**Computed density of states near the Fermi level and maximum atomic spin moment of films that contain silicon**

For 10 films that contain silicon, the density of states near the Fermi level and maximum atomic spin moment given here come from LDA calculations run in SIESTA. Structures used here come from an earlier relaxation with PBEsol.

| crystal | crystal structure | film | DOS within 0.2 eV of the Fermi level (states/eV per atom) | max. spin moment of an atom (μB) |
|---|---|---|---|---|
| CoRuSiGe(100) | P2_1 | 4.6 Å | 1.089 | 0.0 |
| Fe2Si(001) | I4/mmm | 13.2 Å | 0.980 | 2.2 |
| HfCoNiSi2(100) | I-4m2 | 5.5 Å | 0.958 | 0.1 |
| VPtSi(110) | half-Heusler | 6.1 Å | 0.904 | 1.2 |
| NbFeCoSi(110) | F-43m | 6.2 Å | 0.862 | 0.0 |
| MnCoSi(010) | Pnma | 5.4 Å | 0.808 | 3.3 |
| CoMoSi(110) | half-Heusler | 9.7 Å | 0.738 | 0.0 |
| MnSi(001) | P2_13 | 8.9 Å | 0.655 | 2.8 |
| CoNiSi2(110) | Pmm2 | 6.5 Å | 0.601 | 0.0 |
| CoRuSi2(001) | P2_1 | 13.7 Å | 0.594 | 0.3 |

The mean maximum atomic spin moment is 0.5 μB for the 7 crystals that contain cobalt and 2.1 μB for all others. The maximum atomic spin moment and the density of states near the Fermi level show no clear relation in this table.